This page collects calculated mean nearest-neighbour distance and net spin moment per atom for 9 crystals that contain chromium. The calculations were carried out in VASP at the PBE level.

```
crystal,mean nearest-neighbour distance (Å),net moment per atom (μB)
CrFeS2 (P-3m1),2.44,1.5
VCr3Te6 (R-3),2.74,1.1
MgCr4Te8 (R-3m),2.74,0.8
Cr2BiSbO6 (R3),2.09,0.6
NbCrCN (R3m),2.10,0.5
NbCrP (Pnma),2.42,0.5
Ti6NbCrC4 (P-6m2),2.24,0.2
CrFeO3 (R32),1.95,0.0
VCrO3 (R32),1.97,0.0
```

In general, the mean nearest-neighbour distance is larger where the net spin moment per atom is larger. This does not hold for every pair. Cr2BiSbO6 has a larger net spin moment per atom than Ti6NbCrC4 (0.6 μB against 0.2 μB), but a smaller mean nearest-neighbour distance (2.09 Å against 2.24 Å). Among the listed crystals, 3 contain oxygen. Their mean net spin moment per atom is 0.2 μB, against 0.8 μB for the others.